Calculations with MACE-MPA-0 in MACE 0.3.16 gave the Poisson's ratio, transverse speed of sound, mean nearest-neighbour distance and elastic constant C12 of the 11 crystals of four elements listed here.

```
crystal     structure  Poisson's ratio  transverse speed of sound (km/s)  mean nearest-neighbour distance (Å)  C12 (GPa)
CaZrAl2O6      P4/mmm           0.2224                               5.2                                1.982     117.39
VCrWN3           P3m1           0.3091                               3.6                                2.069     222.82
Al2GaB3Sb6       P3m1           0.3215                               2.3                                2.410      41.53
ZrHfVN3         P-3m1           0.3043                               3.5                                2.193     173.85
Y2ScAlO6          R-3           0.2769                               3.9                                2.008     131.87
MgZn2HgS4        P3m1           0.3364                               2.2                                2.410      44.88
TiTaAl3Co3       R-3m           0.3042                               2.9                                2.647      91.80
Ba2FeBiO6       Fm-3m           0.2682                               3.0                                2.244      80.08
Cd2MoSiO6       Fm-3m           0.3851                               2.7                                1.998     161.88
LaSc2S4Br      P4/mmm           0.3673                               2.3                                2.599      59.57
ZrMoSiN           R3m           0.3335                               2.3                                2.289      91.77
```

A larger mean nearest-neighbour distance generally went together with a lower transverse speed of sound. Against this tendency, the transverse speed of sound of ZrHfVN3 (3.5 km/s) was higher than that of Cd2MoSiO6 (2.7 km/s), even though its mean nearest-neighbour distance was larger (2.193 Å against 1.998 Å).